The table below lists the minimum direct gap and Young's modulus of 14 crystals of two elements, all calculated with r2SCAN in the unnamed plane-wave code.

```
crystal	structure	minimum direct gap (eV)	Young's modulus (GPa)
CO2	I-42d	8.973	320
SiO2	P3_121	6.887	94
MgO	P4_2/mnm	4.171	109
GeC	wurtzite	3.298	382
ZnS	R3m	2.733	92
Y2S3	P-3m1	2.482	46
V2O5	Pmmn	2.466	89
Na2Se	P6_3/mmc	1.869	28
AcN	wurtzite	0.996	50
Ca2Ge	antifluorite	0.831	65
TiC	zinc blende	0.697	128
SiGe	Imm2	0.647	152
RuTe2	Pa-3	0.514	207
SiSn	P2_1	0.506	99
```

The highest Young's modulus in the table belongs to GeC (382 GPa). The lowest belongs to Na2Se (28 GPa). If you compare the Young's modulus column with the minimum direct gap column, there is no clear pattern between them in this set. The 3 crystals that contain carbon have a mean Young's modulus of 277 GPa, and the rest have a mean of 94 GPa.